What follows is a table of ionisation energy, electron affinity and band gap for 8 films that contain oxygen, computed with vdW-DF-C09 in SIESTA. All calculations start from structures already relaxed with PBE.

| crystal | crystal structure | film | ionisation energy (eV) | electron affinity (eV) | band gap (eV) |
|---|---|---|---|---|---|
| BaSrHf2O6(100) | I-42m | 11.7 Å | 5.6 | 1.9 | 3.7 |
| LaTaO4(010) | Cmc2_1 | 15.0 Å | 6.1 | 2.9 | 3.2 |
| NaLuO2(001) | I4_1/amd | 5.0 Å | 4.5 | 1.3 | 3.1 |
| ZrTiO4(001) | P2/c | 7.7 Å | 6.0 | 3.6 | 2.4 |
| CdSn2O3(100) | C2/m | 13.7 Å | 4.2 | 2.9 | 1.2 |
| MgZnCdO3(11-20) | P3m1 | 10.1 Å | 5.4 | 4.3 | 1.1 |
| Cu2O(111) | Pn-3m | 7.5 Å | 5.0 | 4.4 | 0.6 |
| CrAuO2(11-20) | R-3m | 6.1 Å | 4.4 | 4.2 | 0.2 |

Crystals with a larger electron affinity mostly have a smaller band gap, though not in every case. BaSrHf2O6(100) goes against this: its electron affinity is larger than that of NaLuO2(001) (1.9 eV against 1.3 eV), yet its band gap is larger, 3.7 eV against 3.1 eV.